### Calculated maximum zone-centre phonon frequency without LO shift, minimum direct gap, minimum optical phonon frequency and formation energy for crystals of space group R3m

Listed here are 8 crystals of space group R3m together with their maximum zone-centre phonon frequency without LO shift, minimum direct gap, minimum optical phonon frequency and formation energy, which were obtained from PBEsol calculations in VASP 6.6.1.

| crystal | max. phonon at Γ, no LO shift (cm⁻¹) | minimum direct gap (eV) | min. optical phonon at Γ (cm⁻¹) | formation energy (eV/atom) |
|---|---|---|---|---|
| LiAlTe2 | 399.44 | 0.36 | 35.7 | -0.560 |
| B5Sb2AsP2 | 775.09 | 1.32 | 73.2 | 0.103 |
| Mg2TeS | 344.41 | 1.38 | 57.8 | -1.056 |
| BaSrNCl | 378.35 | 1.46 | 81.9 | -1.451 |
| YAlB2N4 | 1103.55 | 1.91 | -64.3 | -0.729 |
| Be3CdSe3S | 536.12 | 2.52 | 82.3 | -0.707 |
| InAsO3 | 737.54 | 3.06 | 112.5 | -1.423 |
| NaNbO3 | 617.48 | 3.23 | 86.9 | -2.593 |

Across the table, the minimum direct gap ranges from 0.36 eV for LiAlTe2 to 3.23 eV for NaNbO3. Moving to entries with a higher minimum optical phonon frequency, one usually finds that the minimum direct gap is larger as well. Compared with YAlB2N4, B5Sb2AsP2 has a higher minimum optical phonon frequency (73.2 cm⁻¹ vs. -64.3 cm⁻¹) and still a smaller minimum direct gap (1.32 eV vs. 1.91 eV), contrary to the trend. Negative entries in the phonon table denote imaginary frequencies, which indicate that the structure is not stable in this form.